# Calculated band gap, density and mean nearest-neighbour distance of crystals of space group R-3m that contain bismuth

Below are the band gap, density and mean nearest-neighbour distance of 12 crystals of space group R-3m that contain bismuth. All values come from calculations with PBEsol in the unnamed plane-wave code.

```
crystal   band gap (eV)  density (g/cm³)  mean nearest-neighbour distance (Å)
Bi                0.000             10.1                               3.0795
InBi              0.000              9.4                               3.4068
AlInBi2           0.000              8.4                               2.9779
LiBiO2            1.109              7.8                               2.3565
RbBiO2            0.760              7.4                               2.5447
NaBiO2            0.913              7.3                               2.4397
KBiO2             0.859              6.8                               2.5100
Sn6BiAs3          0.000              6.0                               2.9091
Al2BiP            0.000              6.0                               2.6441
CsBiF4            4.605              5.9                               2.4207
RbBiF4            4.653              5.6                               2.3943
KBiS2             1.400              4.9                               2.9155
```

Along the series LiBiO2 1.109 eV, NaBiO2 0.913 eV, KBiO2 0.859 eV, RbBiO2 0.760 eV, where one element moves down its group, the band gap falls at each step. The band gap and the mean nearest-neighbour distance tend to move in opposite directions: crystals with a larger band gap mostly show a smaller mean nearest-neighbour distance. With a band gap of 1.400 eV, KBiS2 exceeds RbBiO2 (0.760 eV) in this respect, yet the mean nearest-neighbour distance of KBiS2, 2.9155 Å, is larger than that of RbBiO2, 2.5447 Å. Also at odds with the tendency are CsBiF4 and LiBiO2. With 4.605 eV against 1.109 eV, CsBiF4 has the larger band gap, while its mean nearest-neighbour distance is larger (2.4207 Å compared with 2.3565 Å for LiBiO2). Measured band gaps are usually larger than those calculated with PBEsol.